# Table of work function and density of states near the Fermi level for films that contain silver

For 8 films that contain silver I computed work function and density of states near the Fermi level at the LDA level in CP2K 2026.2. The table gives the values. All structures used here had first been relaxed with PBEsol.

```
crystal	crystal structure	film	work function (eV)	DOS within 0.2 eV of the Fermi level (states/eV per atom)
Ni2Ag3(100)	C2/m	3.8 Å	4.853	1.275
Zr4CuAg(100)	C2/m	22.7 Å	4.144	0.958
ZrAg(100)	P4/nmm	5.2 Å	3.857	0.929
CoCu2Ag(11-20)	P3m1	3.9 Å	4.780	0.668
Ag3Sn(100)	Pmmn	4.8 Å	4.747	0.470
Al3Ag(001)	C2/m	4.8 Å	4.416	0.371
CuAg(11-20)	P3m1	5.5 Å	4.689	0.359
CuAg2Sn(100)	Pmn2_1	9.2 Å	4.849	0.263
```

The largest work function in the table belongs to Ni2Ag3(100) (4.853 eV), the smallest to ZrAg(100) (3.857 eV). I see no clear relation between the work function and the density of states near the Fermi level in this table. A pair with similar work function but distinct density of states near the Fermi level is Ni2Ag3(100) (4.853 eV, 1.275 states/eV per atom) and CuAg2Sn(100) (4.849 eV, 0.263 states/eV per atom).